## Results for crystals that contain cobalt: maximum atomic spin moment and density of states near the Fermi level

The table below lists the maximum atomic spin moment and density of states near the Fermi level of 9 crystals that contain cobalt. All values were calculated with r2SCAN in VASP 6.6.1. Lattice and atomic positions were taken from an earlier relaxation carried out with PBEsol.

```json
[
  {"crystal": "CoNi2PtB2", "structure": "Fmm2", "max. spin moment of an atom (μB)": 1.39, "DOS within 0.2 eV of the Fermi level (states/eV per atom)": 0.55},
  {"crystal": "Co3Pd2RuSi3", "structure": "Amm2", "max. spin moment of an atom (μB)": 1.41, "DOS within 0.2 eV of the Fermi level (states/eV per atom)": 0.47},
  {"crystal": "FeCoB2", "structure": "Pmc2_1", "max. spin moment of an atom (μB)": 1.47, "DOS within 0.2 eV of the Fermi level (states/eV per atom)": 0.35},
  {"crystal": "CoCu5Pt", "structure": "Cm", "max. spin moment of an atom (μB)": 1.87, "DOS within 0.2 eV of the Fermi level (states/eV per atom)": 0.41},
  {"crystal": "CoNi3", "structure": "R-3m", "max. spin moment of an atom (μB)": 1.90, "DOS within 0.2 eV of the Fermi level (states/eV per atom)": 1.05},
  {"crystal": "Fe3Co2", "structure": "Fmmm", "max. spin moment of an atom (μB)": 2.68, "DOS within 0.2 eV of the Fermi level (states/eV per atom)": 0.61},
  {"crystal": "FeCo4Ni", "structure": "P3m1", "max. spin moment of an atom (μB)": 2.70, "DOS within 0.2 eV of the Fermi level (states/eV per atom)": 0.65},
  {"crystal": "Fe3CoNi3", "structure": "Cm", "max. spin moment of an atom (μB)": 2.87, "DOS within 0.2 eV of the Fermi level (states/eV per atom)": 0.83},
  {"crystal": "FeCo2Ni2Pt3", "structure": "P4mm", "max. spin moment of an atom (μB)": 2.99, "DOS within 0.2 eV of the Fermi level (states/eV per atom)": 0.87}
]
```

The density of states near the Fermi level and the maximum atomic spin moment move mostly in the same direction: a higher density of states near the Fermi level usually goes with a larger maximum atomic spin moment. The density of states near the Fermi level of CoNi2PtB2 is higher than that of FeCoB2, 0.55 states/eV per atom compared with 0.35 states/eV per atom, and still its maximum atomic spin moment is smaller: 1.39 μB for CoNi2PtB2, 1.47 μB for FeCoB2. The 5 crystals that contain iron have a mean maximum atomic spin moment of 2.54 μB, the others one of 1.64 μB.